## Calculated elastic constant C12 and density of crystals that contain tantalum

Calculated with SevenNet-l3i5 in SevenNet 0.13.0, the elastic constant C12 and density of 9 crystals that contain tantalum are collected in the table below. Unlike the other columns, the mean atomic mass comes from the formula rather than from the calculations.

```
crystal	C12 (GPa)	density (g/cm³)	mean atomic mass (u)
TaW2N3 (P-3m1)	246.88	16.08	98
Ta5WN6 (P-31m)	278.28	15.01	98
Ta4VN5 (I4/m)	325.13	13.31	84
ZrHf2TaN4 (I-4m2)	176.31	12.29	86
Ta2NbWP4 (P3m1)	138.78	10.10	95
Li5Ta4O8 (F-43m)	328.57	8.95	52
TaNb3Ge4Sb2As2 (I4mm)	85.19	8.58	95
TaGe (zinc blende)	108.55	8.46	127
HfTaF6 (Fm-3m)	26.14	5.40	59
```

- Taken over the whole table, a higher density is mostly found together with a higher elastic constant C12.
- With an elastic constant C12 of 328.57 GPa, Li5Ta4O8 exceeds TaW2N3 (246.88 GPa) in this respect, yet the density of Li5Ta4O8, 8.95 g/cm³, is lower than that of TaW2N3, 16.08 g/cm³.
- At 328.57 GPa, the elastic constant C12 of Li5Ta4O8 is the highest in the set. That of HfTaF6, 26.14 GPa, is the lowest.
- The 4 crystals that contain nitrogen have a mean elastic constant C12 of 256.65 GPa, the others one of 137.45 GPa.